**Calculated net spin moment per atom and volume per atom of crystals that contain silicon**

For 10 crystals that contain silicon, the table gives the net spin moment per atom and volume per atom as calculated with PBE in VASP.

```
crystal       structure  net moment per atom (μB)  volume per atom (Å³)
Mn8PdSi2Sb4       I-42m                      1.28                  15.4
Co11Si4Ge         Pm-3m                      0.76                  11.0
Ta4Mn4Si7        I4/mmm                      0.29                  13.5
VSi2BiS2           P4mm                      0.16                  17.8
AlNi12SiGe2      I4/mmm                      0.03                  11.3
Nb4NiSi3         I4/mcm                      0.00                  15.2
Ga9Ni3Si       P6_3/mmc                      0.00                  15.2
Hf4CrSi          P4/mcc                      0.00                  18.8
Ti2Cr2Ni4Si7     I4/mmm                      0.00                  12.4
YNi4Si2        P4_2/mnm                      0.00                  13.4
```

Although the volume per atom of Mn8PdSi2Sb4 (15.4 Å³) is close to that of Ga9Ni3Si (15.2 Å³), the two differ clearly in net spin moment per atom, with 1.28 μB and 0.00 μB. The volume per atom and the net spin moment per atom show no clear relation in this table. Averaged over the 5 crystals that contain nickel, the net spin moment per atom is 0.01 μB, compared with 0.50 μB for the rest.